For 7 crystals of space group C2, band gaps were calculated with PBEsol+D3 in GPAW 26.7.0 and are given in the table. The structures used here came from an earlier relaxation with PBE. The mean atomic mass needed no calculation beyond the formula.

```
crystal       mean atomic mass (u)  band gap (eV)
Si3GeO8                       23.7            4.6
LiAlSiGeO6                    23.1            4.0
Au2AsPO8                      52.3            1.6
Na2BiSbO4                     55.1            1.1
Al2Ga2P3N                     37.5            0.9
Ag6TeSI2                     106.1            0.3
Ga2In2SbAs2P                  84.0            0.0
```

A tendency showed between band gap and mean atomic mass: as one rose, the other mostly fell. Si3GeO8 and LiAlSiGeO6 did not fit the tendency. Si3GeO8 had the larger band gap, 4.6 eV against 4.0 eV, and still the higher mean atomic mass, 23.7 u against 23.1 u. Of the crystals listed, Si3GeO8 had the largest band gap, 4.6 eV, and Ga2In2SbAs2P the smallest band gap, 0.0 eV.